## Values of density of states near the Fermi level and formation energy across crystals that contain carbon

This table holds the density of states near the Fermi level and formation energy for 14 crystals that contain carbon. None of it is measured: the numbers were computed with PBEsol, using Quantum ESPRESSO 7.5.

| crystal | structure | DOS within 0.2 eV of the Fermi level (states/eV per atom) | formation energy (eV/atom) |
|---|---|---|---|
| TiNb3C2N2 | R3m | 0.3 | -1.0866 |
| Zr2CO | P4/mmm | 0.4 | -1.8326 |
| TiMoCN | P3m1 | 0.4 | -0.6595 |
| Ge3C | P-4m2 | 0.1 | 0.5260 |
| ZrTiMoC | P-6m2 | 0.9 | -0.2576 |
| GaIn2W2C | Amm2 | 0.5 | 0.4234 |
| HfCrCN | P3m1 | 0.4 | -0.5287 |
| Mn3InC | Pm-3m | 0.9 | -0.0471 |
| Ta2V3C5 | P-6m2 | 1.0 | -0.1532 |
| In4C3 | R-3m | 0.1 | 0.9715 |
| Hf4VCN4 | R3m | 0.4 | -1.5972 |
| Si5GeC4 | Cm | 0.1 | 0.0029 |
| Ta4NbC5 | R-3m | 0.3 | -0.6750 |
| HfTi2C2N | P-3m1 | 0.2 | -1.2706 |

The highest formation energy belongs to In4C3, with 0.9715 eV/atom, and the lowest formation energy to Zr2CO, with -1.8326 eV/atom. We see no clear connection between the density of states near the Fermi level and the formation energy in these crystals. Averaged over the 3 crystals that contain indium, the formation energy is 0.4493 eV/atom, compared with -0.6847 eV/atom for the remaining ones.